# Calculated Poisson's ratio and formation energy of crystals that contain magnesium

The table below lists the calculated Poisson's ratio and formation energy of 8 crystals that contain magnesium. All values were obtained with r2SCAN in the unnamed plane-wave code.

| crystal | Poisson's ratio | formation energy (eV/atom) |
|---|---|---|
| CaMgGaAgSe4 (I-4) | 0.395 | -1.123 |
| MgZnCdO3 (P3m1) | 0.394 | -1.850 |
| Ca3MgC4N8 (R-3m) | 0.376 | -0.965 |
| MgCd2Se2S (I-4m2) | 0.360 | -1.015 |
| MgZnCdTe3 (P3m1) | 0.327 | -0.711 |
| MgZn5Te5S (P3m1) | 0.309 | -0.658 |
| MgGaInSe4 (R3m) | 0.307 | -0.827 |
| Ba2MgTeO6 (Fm-3m) | 0.238 | -2.521 |

At the upper end of the formation energy column stands MgZn5Te5S with -0.658 eV/atom. At the lower end stands Ba2MgTeO6 with -2.521 eV/atom. In this table, the Poisson's ratio and the formation energy show no clear relation to each other.